# Volume per atom, Young's modulus and formation energy for crystals that contain bismuth

UPET was used with PET-OMat-S to calculate the volume per atom, Young's modulus and formation energy of the 8 crystals that contain bismuth tabulated below.

| crystal | structure | volume per atom (Å³) | Young's modulus (GPa) | formation energy (eV/atom) |
|---|---|---|---|---|
| Al4W4Bi3Sb | Imm2 | 18.56 | 228.49 | 0.406 |
| Mg6BiAs3 | R-3m | 25.61 | 47.75 | -0.352 |
| ThBi3 | Cu3Au type | 30.82 | 41.57 | -0.295 |
| InBi | NiAs type | 32.03 | 17.38 | 0.075 |
| Sr2MgCd3Bi2Sb2 | Cm | 32.31 | 39.11 | -0.482 |
| Ga4BiSbAs2 | Pmm2 | 27.68 | 72.18 | -0.148 |
| Al2BiP | P3m1 | 26.59 | 68.98 | -0.134 |
| Ga2In2BiP3 | Cm | 26.37 | 67.68 | -0.155 |

There is a broad tendency for a higher Young's modulus to go with a smaller volume per atom. One counter-example is Ga4BiSbAs2, whose Young's modulus of 72.18 GPa is higher than the 47.75 GPa of Mg6BiAs3. Even so, its volume per atom is larger, at 27.68 Å³ compared with 25.61 Å³. Of the crystals listed, Al4W4Bi3Sb has the smallest volume per atom (18.56 Å³) and Sr2MgCd3Bi2Sb2 the largest (32.31 Å³).

Not every crystal in this data set has necessarily been made. The calculations do not settle that question, and some entries are purely theoretical.